### Elastic constant C33, maximum zone-centre phonon frequency without LO shift, minimum optical phonon frequency and elastic constant C12 of crystals that contain potassium

The elastic constant C33, maximum zone-centre phonon frequency without LO shift, minimum optical phonon frequency and elastic constant C12 reported here for 12 crystals that contain potassium are calculated values. I obtained them with SevenNet-l3i5, as implemented in SevenNet 0.13.0, and list them in the table.

\begin{tabular}{lrrrrr}
\hline
crystal & structure & C33 (GPa) & max. phonon at Γ, no LO shift (cm⁻¹) & min. optical phonon at Γ (cm⁻¹) & C12 (GPa) \\
\hline
KBiF6 & P4\_2/mcm & 24.45 & 534.6 & -34.4 & 17.63 \\
K3As5O9 & P31m & 28.37 & 802.0 & 42.1 & 13.68 \\
KAgBr2 & P-3m1 & 39.46 & 131.0 & 36.0 & 20.19 \\
K5CuSe3 & P-62m & 40.04 & 179.2 & 38.1 & 26.23 \\
K5LiSe3 & P-62m & 41.97 & 384.7 & 27.3 & 26.55 \\
K2Na2I2O & I4/mmm & 42.59 & 373.6 & 11.9 & 5.42 \\
K5AgSe3 & P-62m & 43.05 & 161.1 & 28.4 & 26.73 \\
KBe2BH2O3 & R32 & 44.65 & 2060.4 & 76.5 & 65.16 \\
KLi2AsO4 & I-42m & 60.67 & 747.8 & 146.9 & 41.50 \\
KYF4 & R-3m & 71.16 & 442.6 & 87.2 & 43.10 \\
KNaNb2O6 & R3 & 182.81 & 883.0 & 23.9 & 76.90 \\
KLaZr2O6 & P4/mmm & 315.56 & 734.4 & -107.4 & 68.63 \\
\hline
\end{tabular}

At 315.56 GPa, the elastic constant C33 of KLaZr2O6 is the highest in the table. The lowest elastic constant C33, 24.45 GPa, belongs to KBiF6. On the whole, the elastic constant C33 rises with the elastic constant C12: where the elastic constant C12 is higher, the elastic constant C33 is mostly higher too. An exception is KAgBr2: its elastic constant C12 of 20.19 GPa is higher than that of K2Na2I2O (5.42 GPa), but its elastic constant C33 is lower, 39.46 GPa compared with 42.59 GPa.

The table reports imaginary phonon frequencies with a negative sign. As I interpret them, these frequencies mean that the structure is not stable in this form.